Calculated ionisation energy, electron affinity, minimum direct gap and energy above the bulk are given for 12 sheets that contain tellurium. The calculations were done with PBE+D3(BJ) in GPAW.

```
crystal,form,ionisation energy (eV),electron affinity (eV),minimum direct gap (eV),energy above the bulk (J/m²)
Bi2Te3,3 layers,4.9,4.4,0.5,0.457
Ga2In2TeS3,single layer,5.4,4.3,1.2,0.256
BiSb3Te5Se,2 layers,4.8,4.4,0.4,0.461
Re3Te2Se2Br,2 layers,5.7,5.0,0.9,0.421
Bi4Te4SeS,2 layers,5.1,4.6,0.6,0.430
Sb2Te2O,2 layers,4.5,4.1,0.4,0.592
CaAsTe3,single layer,5.5,4.7,0.8,0.294
CuTe2Cl,2 layers,5.0,4.4,0.7,0.456
In6Te2Se3S,2 layers,5.4,4.4,1.1,0.289
SbAsTe2Se,2 layers,4.7,4.2,0.6,0.471
ZrGeTe4,single layer,4.6,4.0,0.7,0.543
CuTeBr,single layer,5.0,4.3,0.8,0.403
```

When the crystals are compared, a higher ionisation energy is usually matched by a larger electron affinity. Against this tendency, the electron affinity of Ga2In2TeS3 (4.3 eV) is smaller than that of Bi2Te3 (4.4 eV), although Ga2In2TeS3 has a higher ionisation energy (5.4 eV against 4.9 eV). At the top of the range in electron affinity stands Re3Te2Se2Br, with 5.0 eV. At the bottom stands ZrGeTe4, with 4.0 eV.